Computed values for zirconium-doped crystals: distance to the site's neighbours, substitution energy and change in volume per atom

Using VASP with PBE, the distance to the site's neighbours, substitution energy and change in volume per atom were calculated for 12 zirconium-doped crystals, and the results are gathered in the table.

| crystal | crystal structure | defect | mean distance to neighbours (Å) | substitution energy (eV) | change in volume (%) |
|---|---|---|---|---|---|
| TaP | WC type | Zr-doped, −1.2% biaxial strain in the (0001) plane, cell of 36 atoms | 2.579 | -0.19 | 0.463 |
| HfOs | R-3m | Zr-doped, +2% biaxial strain in the (111) plane, cell of 32 atoms | 2.850 | 0.26 | 0.085 |
| LaYAl2O6 | R32 | Zr-doped, cell of 40 atoms | 2.197 | 3.36 | -0.218 |
| ScTaB4 | Pmmm | Zr-doped, cell of 24 atoms | 2.492 | 0.12 | 0.711 |
| CrH2 | fluorite | Zr-doped, cell of 24 atoms | 2.015 | -1.61 | 7.362 |
| Hf3Ge2 | P4/mbm | Zr-doped, cell of 30 atoms | 2.813 | -0.16 | 0.198 |
| Hf2TaNbN4 | P3m1 | Zr-doped, cell of 32 atoms | 2.283 | -1.27 | 0.752 |
| Co3W | P6_3/mmc | Zr-doped, cell of 24 atoms | 2.615 | -0.44 | 1.724 |
| Ba2HfTiO6 | Fm-3m | Zr-doped, cell of 40 atoms | 2.114 | 0.40 | 0.296 |
| MgTiB2O6 | R-3 | Zr-doped, cell of 40 atoms | 2.104 | -1.10 | 2.180 |
| SrAl4 | I4/mmm | Zr-doped, cell of 25 atoms | 3.420 | 1.86 | -4.006 |
| TaNbO5 | Pmm2 | Zr-doped, cell of 28 atoms | 2.184 | 0.34 | 2.037 |

Looking down the table, the crystals with a larger distance to the site's neighbours mostly show a smaller change in volume per atom. Zr-doped Co3W does not fit this tendency: its distance to the site's neighbours is larger than that of Zr-doped LaYAl2O6 (2.615 Å against 2.197 Å), yet its change in volume per atom is larger (1.724 % against -0.218 %). A similar case is Zr-doped Hf2TaNbN4 compared with Zr-doped Ba2HfTiO6. Although the distance to the site's neighbours of Zr-doped Hf2TaNbN4 is larger (2.283 Å versus 2.114 Å), its change in volume per atom is larger, at 0.752 % compared with 0.296 %. Splitting the table helps here: the 4 crystals that contain oxygen average 2.150 Å in distance to the site's neighbours, the remaining ones 2.633 Å. Among these crystals, Zr-doped SrAl4 has the largest distance to the site's neighbours at 3.420 Å, while Zr-doped CrH2 has the smallest at 2.015 Å. The defects are neutral, and their energies refer to atoms exchanged with the pure elements.